Calculated defect formation energy and maximum atomic spin moment across point defects in crystals that contain nickel

We run VASP with PBE on 13 point defects in crystals that contain nickel and report their calculated defect formation energy and maximum atomic spin moment in the table.

```
crystal    crystal structure                                     defect  defect formation energy (eV)  max. spin moment of an atom (μB)
YNiO3                   Pnma                Y vacancy, cell of 39 atoms                        10.615                             0.575
HfNiO3                   R-3               Ni vacancy, cell of 39 atoms                         2.161                             1.560
Ni23B6                 Fm-3m                B vacancy, cell of 28 atoms                         1.783                             0.507
RbNiCl3             P6_3/mmc          Ni interstitial, cell of 31 atoms                         1.772                             1.442
MgNi3C                 Pm-3m        Ni-on-Mg antisite, cell of 35 atoms                         1.660                             0.463
Ba4FeNiO8                 Pc  O vacancy (site 8 of 8), cell of 27 atoms                         1.496                             2.868
VNiSi           half-Heusler           V interstitial, cell of 25 atoms                         0.392                             1.033
V2CoNiSi2              P-4m2          Co interstitial, cell of 25 atoms                         0.186                             0.952
Ni3Pd             Cu3Au type        Pd-on-Ni antisite, cell of 32 atoms                         0.167                             0.754
NiPd                    R-3m        Ni-on-Pd antisite, cell of 32 atoms                         0.144                             0.818
NiAu                    R-3m        Au-on-Ni antisite, cell of 32 atoms                         0.082                             0.405
MnFeNi                  I4mm        Ni-on-Mn antisite, cell of 54 atoms                        -0.266                             2.728
Fe3Ni2                  C2/m           O interstitial, cell of 31 atoms                        -0.623                             2.654
```

The defect formation energy reaches its maximum for the Y vacancy in YNiO3 (10.615 eV) and its minimum for the O interstitial in Fe3Ni2 (-0.623 eV). Across the table, the maximum atomic spin moment gives no clear guide to the defect formation energy. Each defect is neutral, and its energy counts atoms exchanged with the pure elements.